## Crystals of space group P4/nmm that contain chlorine, calculated volume per atom, band gap, electronic permittivity and static permittivity

Below are the calculated volume per atom, band gap, electronic permittivity and static permittivity of 6 crystals of space group P4/nmm that contain chlorine. All values were obtained with PBE in Quantum ESPRESSO 7.5.

| crystal | volume per atom (Å³) | band gap (eV) | electronic relative permittivity | static relative permittivity |
|---|---|---|---|---|
| PbBrCl | 31.67 | 2.72 | 5.022 | 42.96 |
| YClO | 17.21 | 5.13 | 4.249 | 20.30 |
| BaHCl | 23.76 | 3.48 | 3.564 | 9.71 |
| SrHCl | 19.91 | 4.03 | 3.511 | 9.79 |
| CaHCl | 18.12 | 3.91 | 3.465 | 8.42 |
| CaClF | 17.68 | 5.66 | 3.018 | 12.29 |

The volume per atom ranges from 17.21 Å³ for YClO to 31.67 Å³ for PbBrCl. Crystals with a larger volume per atom tend to have a smaller band gap. SrHCl and CaHCl run against this tendency: SrHCl has the larger volume per atom (19.91 Å³ against 18.12 Å³), yet its band gap is larger (4.03 eV against 3.91 eV). Down one group of the periodic table, the series CaHCl 18.12 Å³, SrHCl 19.91 Å³, BaHCl 23.76 Å³ shows a volume per atom that rises step by step.